For 18 crystals that contain phosphorus, the longitudinal speed of sound and Debye temperature were computed at the PET-MAD-S 1.6 level with UPET 0.3.1. The values are given in the table. Calculations of this kind did not establish whether all of these crystals can be made, and some exist only on paper.

<table>
<tr><th>crystal</th><th>structure</th><th>longitudinal speed of sound (km/s)</th><th>elastic Debye temperature (K)</th></tr>
<tr><td>AlGa3P2N2</td><td>P3m1</td><td>6.78</td><td>506.29</td></tr>
<tr><td>Al3Ga3AsP5</td><td>Pmm2</td><td>6.32</td><td>440.94</td></tr>
<tr><td>TaNb5AsP5</td><td>Cm</td><td>6.28</td><td>469.09</td></tr>
<tr><td>AlGa3P4</td><td>P-4m2</td><td>6.25</td><td>441.02</td></tr>
<tr><td>Al4As3P</td><td>Pmm2</td><td>6.10</td><td>412.46</td></tr>
<tr><td>GaP</td><td>R-3m</td><td>5.93</td><td>424.18</td></tr>
<tr><td>Al3In4P7</td><td>R3m</td><td>5.58</td><td>357.00</td></tr>
<tr><td>AlGa5As4P2</td><td>Pmm2</td><td>5.19</td><td>357.83</td></tr>
<tr><td>GaIn2P3</td><td>Imm2</td><td>5.07</td><td>326.43</td></tr>
<tr><td>Ga4P3F3</td><td>C2</td><td>4.73</td><td>336.52</td></tr>
<tr><td>Ga8Sb3As2P3</td><td>P3m1</td><td>4.72</td><td>314.36</td></tr>
<tr><td>Hf3P4</td><td>C2/m</td><td>4.69</td><td>354.96</td></tr>
<tr><td>Ca3Ag3As2P</td><td>P-62m</td><td>4.61</td><td>321.93</td></tr>
<tr><td>In8AsP7</td><td>Cm</td><td>4.60</td><td>275.20</td></tr>
<tr><td>Al3Ga3Sb5P</td><td>P3m1</td><td>4.57</td><td>286.43</td></tr>
<tr><td>YP</td><td>zinc blende</td><td>4.49</td><td>137.37</td></tr>
<tr><td>AlIn5As5P</td><td>Pm</td><td>4.30</td><td>256.06</td></tr>
<tr><td>Cu2PBr</td><td>R3m</td><td>3.95</td><td>212.94</td></tr>
</table>

Across the table, the Debye temperature and the longitudinal speed of sound mostly increased together. One deviation concerned Hf3P4 and GaIn2P3. Although Hf3P4 had the higher Debye temperature, with 354.96 K against 326.43 K, its longitudinal speed of sound (4.69 km/s) was lower than that of GaIn2P3 (5.07 km/s). The calculations placed AlGa3P2N2 at the top of the range in longitudinal speed of sound, with 6.78 km/s, and Cu2PBr at the bottom, with 3.95 km/s.